Density, volume per atom and maximum atomic spin moment across elemental crystals

Calculated density, volume per atom and maximum atomic spin moment for 7 elemental crystals follow. Method: PBE, program: VASP. Volumes from PBE tend to be a little too large, which makes densities a little too low.

```
crystal      density (g/cm³)  volume per atom (Å³)  max. spin moment of an atom (μB)
Gd (hcp)               7.792                 33.51                               7.0
Tb (hcp)               8.132                 32.45                               5.7
Mn (Fmmm)              8.135                 11.21                               1.5
Tm (hcp)               8.192                 34.24                               1.2
Ni (Fd-3m)             8.497                 11.47                               0.6
Co (Fmmm)              8.898                 11.00                               1.5
Ni (I4/mmm)            8.997                 10.83                               0.1
```

The largest volume per atom in the table belongs to Tm (34.24 Å³), the smallest to Ni (I4/mmm) (10.83 Å³). In most pairs of crystals, the one with the higher density has the smaller volume per atom. Tm and Tb go against this tendency. Tm has the higher density (8.192 g/cm³ against 8.132 g/cm³), yet its volume per atom is larger: 34.24 Å³ against 32.45 Å³. Tb and Mn have nearly the same density (8.132 g/cm³, 8.135 g/cm³) but clearly different volume per atom (32.45 Å³, 11.21 Å³).